For this report I calculated the minimum direct gap and volume per atom of 12 crystals that contain sulfur, using HSE06 in the unnamed plane-wave code, and the results are gathered in the table below. Unlike the other columns, the mean atomic mass comes straight from the formula rather than from the calculations.

| crystal | structure | minimum direct gap (eV) | mean atomic mass (u) | volume per atom (Å³) |
|---|---|---|---|---|
| Pb5SeS4 | C2/m | 0.85 | 124.3 | 27.12 |
| ScAlCu2SeS3 | P1 | 2.81 | 46.8 | 20.71 |
| Ga2S3 | Cc | 2.92 | 47.1 | 22.30 |
| Cu2GeSe2S | Cmc2_1 | 1.12 | 65.0 | 20.73 |
| ScAgSeS | R3m | 2.73 | 66.0 | 20.81 |
| Cu2HgGeS4 | I-42m | 1.18 | 66.1 | 20.18 |
| Ca6SeS5 | P-62m | 3.88 | 40.0 | 23.95 |
| ZnAg2SnSe3S | Cm | 0.81 | 83.6 | 25.73 |
| Zn6SeS5 | P-62m | 1.43 | 52.6 | 16.99 |
| InCu2BS4 | I-4 | 2.50 | 47.6 | 17.70 |
| Zn4SeS3 | Pmm2 | 2.88 | 54.6 | 20.72 |
| AlAgHg2S4 | I-42m | 1.58 | 83.0 | 23.62 |

The data suggest that the mean atomic mass tends to decrease as the minimum direct gap increases, even if not every crystal follows this. ScAgSeS and Zn6SeS5 are a case where the tendency fails, since ScAgSeS has the larger minimum direct gap (2.73 eV compared with 1.43 eV) but a mean atomic mass that is higher (66.0 u compared with 52.6 u). The minimum direct gap is largest for Ca6SeS5, at 3.88 eV, and smallest for ZnAg2SnSe3S, at 0.81 eV.